# Calculated mean nearest-neighbour distance and surface energy for films that contain nitrogen

The table lists the mean nearest-neighbour distance and surface energy of 11 films that contain nitrogen, all calculated with SevenNet-0+D3(BJ) in SevenNet.

| crystal | crystal structure | film | mean nearest-neighbour distance (Å) | surface energy (J/m²) |
|---|---|---|---|---|
| YScN2(110) | P4/mmm | 7.0 Å | 2.28 | 1.4 |
| Sc4InN5(010) | Immm | 9.1 Å | 2.20 | 1.5 |
| Sc2GaN3(010) | Immm | 6.7 Å | 2.17 | 1.5 |
| ScAlInN3(11-20) | P3m1 | 7.8 Å | 2.06 | 2.1 |
| GaAlN2(110) | P4/mmm | 10.4 Å | 2.03 | 1.3 |
| NbNO(010) | P2_1/c | 10.0 Å | 1.98 | 2.6 |
| InAlN2(110) | I-42d | 6.7 Å | 1.91 | 2.0 |
| AlGa2N3(11-20) | P3m1 | 7.9 Å | 1.88 | 2.2 |
| Ca3BN3(110) | P4/mmm | 5.0 Å | 1.87 | 0.8 |
| MgSiN2(11-20) | P3m1 | 9.3 Å | 1.77 | 1.3 |
| Si3N4(0001) | P6_3/m | 7.3 Å | 1.67 | 3.0 |

Of the crystals in the table, YScN2(110) has the largest mean nearest-neighbour distance, at 2.28 Å, and Si3N4(0001) the smallest, at 1.67 Å. Whether the mean nearest-neighbour distance is high or low tells little about the surface energy of these crystals. With nearly equal mean nearest-neighbour distance, 1.88 Å for AlGa2N3(11-20) and 1.87 Å for Ca3BN3(110), the two crystals differ clearly in surface energy: 2.2 J/m² against 0.8 J/m².